### Comparison of elastic constant C33 and shear modulus across crystals of four elements

For 19 crystals of four elements, we calculated the elastic constant C33 and shear modulus with MACE-MPA-0 in MACE, and the results are collected below. The mean atomic mass was worked out from the formula of each crystal, not from the calculations.

| crystal | mean atomic mass (u) | C33 (GPa) | shear modulus (GPa) |
|---|---|---|---|
| Nb6AlSiC4 (P-6m2) | 55 | 306 | 106.93 |
| AlInHgO4 (R3m) | 58 | 270 | 33.42 |
| LaSmCuO4 (I4mm) | 60 | 191 | 56.04 |
| Ni4CuAuSn2 (R-3m) | 92 | 234 | 26.58 |
| Nb3Co3Si2Ge (P-6) | 65 | 298 | 93.90 |
| Ba2HfRuO6 (P4/mmm) | 65 | 277 | 82.49 |
| InCu2Au2Sb (I4mm) | 126 | 123 | 19.86 |
| Ba3HfPb2O9 (P4/mmm) | 77 | 222 | 65.30 |
| NiPdRu2Si2 (P-6m2) | 71 | 330 | 39.34 |
| Na2NbBiO6 (R-3) | 44 | 173 | 49.26 |
| HfGe2SnO6 (P4/m) | 54 | 340 | 71.31 |
| Al4B4Sb5As3 (P3m1) | 62 | 152 | 30.72 |
| YAl2Ga5O12 (R3) | 34 | 300 | 81.24 |
| LaScRu2O6 (R3) | 48 | 129 | 32.75 |
| Hf2Ti2C3N (R-3m) | 63 | 492 | 183.81 |
| CaCu2PbSe4 (I-4) | 86 | 44 | 4.52 |
| Hf2NbSiC4 (P3m1) | 66 | 221 | 38.68 |
| ScNbBr2N2 (P-6m2) | 54 | 122 | 15.81 |
| Ga2InB2Sb5 (R3m) | 88 | 117 | 22.41 |

Of all the entries, Hf2Ti2C3N comes out with the highest elastic constant C33 (492 GPa) and CaCu2PbSe4 with the lowest elastic constant C33 (44 GPa). A higher elastic constant C33 tends to go with a higher shear modulus, although not in every case. One exception is AlInHgO4 against LaSmCuO4: AlInHgO4 has the higher elastic constant C33 (270 GPa against 191 GPa), yet its shear modulus is lower, at 33.42 GPa compared with 56.04 GPa. Of the crystals in the table, 3 contain carbon. Their mean elastic constant C33 is 340 GPa, while that of the others is 208 GPa. It should be kept in mind that this sort of calculation does not establish whether the crystals can be made, and some are purely hypothetical.